For 11 point defects in crystals that contain aluminium, maximum shift of a host atom and defect formation energy were calculated with PBEsol using Quantum ESPRESSO. The results are listed below.

\begin{tabular}{lrrrr}
\hline
crystal & crystal structure & defect & max. shift of a host atom (Å) & defect formation energy (eV) \\
\hline
Al2GaN3 & P-3m1 & Al-on-N antisite (next to 6 Al), cell of 24 atoms & 0.180 & 14.4 \\
InAlN2 & P3m1 & N-on-Al antisite, cell of 36 atoms & 0.334 & 7.5 \\
AlP & wurtzite & P interstitial, cell of 37 atoms & 1.229 & 4.0 \\
AlN & wurtzite & Li interstitial, cell of 37 atoms & 0.129 & 3.8 \\
Al2S3 & R-3c & Al interstitial, cell of 31 atoms & 0.382 & 3.0 \\
Al6PN5 & P3m1 & P-on-N antisite (site 1 of 5), cell of 36 atoms & 0.675 & 3.0 \\
AlGaAsP & R3m & P interstitial, cell of 29 atoms & 1.000 & 2.8 \\
AlIn3N4 & P3m1 & In-on-Al antisite, cell of 32 atoms & 0.193 & 2.2 \\
Zn3Al2Ge3N8 & Cmm2 & F interstitial, cell of 33 atoms & 0.281 & -0.7 \\
Al3Pd2 & P-3m1 & O interstitial, cell of 31 atoms & 0.359 & -1.8 \\
Ti2Al5 & R-3m & O interstitial, cell of 29 atoms & 0.076 & -5.7 \\
\hline
\end{tabular}

Across these crystals, maximum shift of a host atom and defect formation energy vary without a clear connection. Values of maximum shift of a host atom range from 0.076 Å for the O interstitial in Ti2Al5 to 1.229 Å for the P interstitial in AlP.

The defects are neutral. Their energies are for atoms exchanged with the pure elements.